Mean nearest-neighbour distance and density of crystals of space group P3m1, a worked exercise

The mean nearest-neighbour distance and density of 14 crystals of space group P3m1 appear in the table that follows. They come from calculations with MACE-MPA-0, carried out in MACE.

| crystal | mean nearest-neighbour distance (Å) | density (g/cm³) |
|---|---|---|
| GeSnC | 2.1637 | 6.109 |
| GdLuO3 | 2.2587 | 9.322 |
| Ga2SbP | 2.4617 | 4.756 |
| LaY2TiO6 | 2.2347 | 5.628 |
| Al2BAs3 | 2.2876 | 3.913 |
| AuPd3SnBi | 2.8061 | 12.372 |
| In4Ni3Cu3Ag2 | 2.6179 | 9.060 |
| CsRbHfF6 | 2.2559 | 4.726 |
| Ge3SnO8 | 1.7505 | 2.753 |
| SiGe | 2.3995 | 3.846 |
| MgZn2CdSe4 | 2.5368 | 4.624 |
| Ga2InBAs4 | 2.3785 | 5.137 |
| AlCdCuO3 | 2.0585 | 6.355 |
| MgSiP2 | 2.2915 | 2.221 |

Knowing the density of a crystal in this table tells us little about its mean nearest-neighbour distance. No crystal in the table exceeds the density of AuPd3SnBi, which is 12.372 g/cm³, and none falls below that of MgSiP2, which is 2.221 g/cm³.